Listed below are the density, mean nearest-neighbour distance and band gap of 9 crystals that contain oxygen, as calculated with PW91 in SIESTA. Keep in mind that the mean atomic mass comes from the chemical formula, not from the calculations.

```
crystal	structure	mean atomic mass (u)	density (g/cm³)	mean nearest-neighbour distance (Å)	band gap (eV)
Ti2N2O	Cmc2_1	27.9	2.78	1.86	2.054
Ag2ReTcO8	I-4	52.2	6.15	1.88	1.657
LiNbO3	R3m	29.6	3.88	1.92	2.554
ZnO	P4_2/mnm	40.7	5.25	1.97	0.973
Sb3O7F	Cmmm	45.1	5.67	2.03	0.000
KNbO3	R3m	36.0	4.51	2.09	2.096
Sr2NbSnO6	P4/mmm	48.3	5.66	2.21	0.000
Ba2HfPbO6	P4/mmm	75.6	8.00	2.29	0.000
TlAuO2	R-3m	108.3	11.97	2.42	0.000
```

The band gap and the density tend to move in opposite directions: where the band gap is larger, the density is usually lower. This does not hold for Ag2ReTcO8 and Sr2NbSnO6. The band gap of Ag2ReTcO8 is larger (1.657 eV against 0.000 eV), but its density of 6.15 g/cm³ is higher than the 5.66 g/cm³ of Sr2NbSnO6.